Results for films with (100) faces: work function and surface energy

Calculations with PBEsol in SIESTA 5.4.2 provided the work function and surface energy of the 17 films with (100) faces collected in the following table.

| crystal | crystal structure | film | work function (eV) | surface energy (J/m²) |
|---|---|---|---|---|
| KNi2Se2(100) | I4/mmm | 3.9 Å | 4.2 | 0.6 |
| BaIn2SiGe(100) | I4mm | 4.6 Å | 3.2 | 0.6 |
| V2SeS(100) | Pmmn | 8.0 Å | 4.1 | 1.3 |
| TiCd(100) | P4/nmm | 5.7 Å | 3.3 | 1.6 |
| Al2CoCu(100) | Pmn2_1 | 4.1 Å | 4.5 | 1.8 |
| PtSi(100) | Pnma | 8.4 Å | 4.9 | 1.9 |
| WSiGe(100) | Ibam | 4.0 Å | 4.8 | 2.0 |
| Cr2In(100) | I4/mmm | 9.0 Å | 3.9 | 2.1 |
| CaCo2Si2(100) | I4/mmm | 11.5 Å | 3.8 | 2.1 |
| YNi2Si2(100) | I4/mmm | 7.9 Å | 4.0 | 2.2 |
| Ti4CN(100) | I-4m2 | 6.2 Å | 3.1 | 2.2 |
| NbAl2Ni(100) | I-4m2 | 5.7 Å | 4.0 | 2.2 |
| RhGe(100) | Pnma | 11.3 Å | 4.5 | 2.3 |
| FeNi3(100) | Pmmn | 4.0 Å | 5.0 | 2.7 |
| TiNiGe(100) | Pnma | 12.4 Å | 2.6 | 2.7 |
| TaNbN2(100) | Imm2 | 7.2 Å | 4.6 | 3.8 |
| Sc4AlN5(100) | C2/m | 4.5 Å | 3.0 | 3.9 |

The work function does not follow the surface energy in any recognizable way across the crystals listed. On average, the work function is 3.0 eV for the 3 crystals that contain titanium and 4.2 eV for the others. The largest work function in the table belongs to FeNi3(100), with 5.0 eV. The smallest work function is that of TiNiGe(100), with 2.6 eV.